The table below holds the elastic constant C11 and Poisson's ratio for 14 crystals that contain cadmium. All values are computed with PBEsol in ABINIT 10.8.3.

| crystal | structure | C11 (GPa) | Poisson's ratio |
|---|---|---|---|
| Zn2CdS3 | I-4m2 | 115.9 | 0.333 |
| CdTe | zinc blende | 53.2 | 0.347 |
| Zn3CdSe2S2 | P3m1 | 101.4 | 0.327 |
| Be2CdS3 | I-4m2 | 141.8 | 0.294 |
| CdS | zinc blende | 74.4 | 0.368 |
| CdMoSiO6 | P312 | 299.8 | 0.331 |
| MgCdSe2 | P-4m2 | 75.5 | 0.361 |
| AlGaCdS4 | I-4 | 60.6 | 0.263 |
| Zn2CdSe2S | I-4m2 | 102.8 | 0.332 |
| CdPbSe2 | R-3m | 93.7 | 0.325 |
| Zn2CdTeS2 | P3m1 | 96.4 | 0.330 |
| Al2CdSe4 | I-4 | 53.5 | 0.267 |
| CsCdF3 | cubic perovskite | 113.5 | 0.318 |
| Zn3CdSeS3 | P3m1 | 106.5 | 0.322 |

I could not find a clear link between the Poisson's ratio and the elastic constant C11 in these data. For Zn2CdS3 I get a Poisson's ratio of 0.333 and for CdMoSiO6 one of 0.331, nearly the same. The elastic constant C11, however, is 115.9 GPa for Zn2CdS3 and 299.8 GPa for CdMoSiO6. I find the highest elastic constant C11 for CdMoSiO6 (299.8 GPa) and the lowest elastic constant C11 for CdTe (53.2 GPa).

Not every crystal here is known to be makeable. The calculations do not settle this, and some of the structures exist only on paper.